# Results for crystals of space group C2/m that contain selenium: lattice parameter b, lattice parameter c and mean nearest-neighbour distance

Below: lattice parameter b, lattice parameter c and mean nearest-neighbour distance for 6 crystals of space group C2/m that contain selenium, as calculated with PBE+D4 in CP2K.

| crystal | b (Å) | c (Å) | mean nearest-neighbour distance (Å) |
|---|---|---|---|
| As2Se3 | 3.759 | 9.2997 | 2.55 |
| As2Te2Se | 3.955 | 9.1114 | 2.63 |
| Sb2Se3 | 3.997 | 9.0908 | 2.69 |
| BiSbTe2Se | 4.260 | 7.3887 | 3.01 |
| Bi2TeSe2 | 4.239 | 7.3238 | 2.95 |
| Bi4Te2Se3S | 4.219 | 7.2910 | 2.94 |

BiSbTe2Se came out with the largest mean nearest-neighbour distance (3.01 Å), while As2Se3 had the smallest mean nearest-neighbour distance (2.55 Å). Every crystal held the same rank in lattice parameter b as in mean nearest-neighbour distance.